Using SIESTA at the vdW-DF-C09 level, I obtained the mean nearest-neighbour distance and formation energy for 8 crystals of space group P4/mmm, as tabulated below.

```
crystal     mean nearest-neighbour distance (Å)  formation energy (eV/atom)
Sr2SO                                    2.8207                     -2.5839
SrHf2SnO6                                2.2205                     -3.2071
Li2BiSbS4                                2.6891                     -0.8600
RbTlH2                                   2.9597                      0.0466
La3TiAl2O9                               2.0579                     -3.6092
GeSnTeS                                  2.9255                     -0.2765
BaPd2P2                                  2.6426                     -0.8683
Sr2HfSnO6                                2.2111                     -3.1505
```

A larger mean nearest-neighbour distance mostly goes along with a higher formation energy in this set. An exception is found for Sr2SO and Li2BiSbS4: the mean nearest-neighbour distance of Sr2SO is larger (2.8207 Å against 2.6891 Å), yet its formation energy is lower (-2.5839 eV/atom against -0.8600 eV/atom). At the upper end of the formation energy values lies RbTlH2 with 0.0466 eV/atom. At the lower end lies La3TiAl2O9 with -3.6092 eV/atom.